### Effective electron masses of crystals of space group Pmm2

The table holds effective electron masses for 11 crystals of space group Pmm2. The values come from LDA calculations run in GPAW 26.7.0. The crystal structures were relaxed beforehand with PBEsol. The mean atomic mass column follows directly from each formula.

| crystal | electron mass (mₑ) | mean atomic mass (u) |
|---|---|---|
| Ga3As2P | 0.05 | 65 |
| ZnBeCd2Se4 | 0.10 | 77 |
| MgBeCd2Se4 | 0.13 | 72 |
| BeCd2PbSe4 | 0.17 | 95 |
| Al4SbAs2P | 0.26 | 51 |
| ScTaPb2O6 | 0.32 | 74 |
| Ba2ScTaO6 | 0.48 | 60 |
| Sr2LaNbO6 | 0.54 | 50 |
| Sr2ZrHfO6 | 0.57 | 54 |
| BaZr2PbO6 | 0.67 | 62 |
| BaHf2PbO6 | 0.95 | 80 |

Sorting by effective electron mass gives no recognisable order in mean atomic mass. The largest effective electron mass in the table belongs to BaHf2PbO6 (0.95 mₑ), the smallest to Ga3As2P (0.05 mₑ).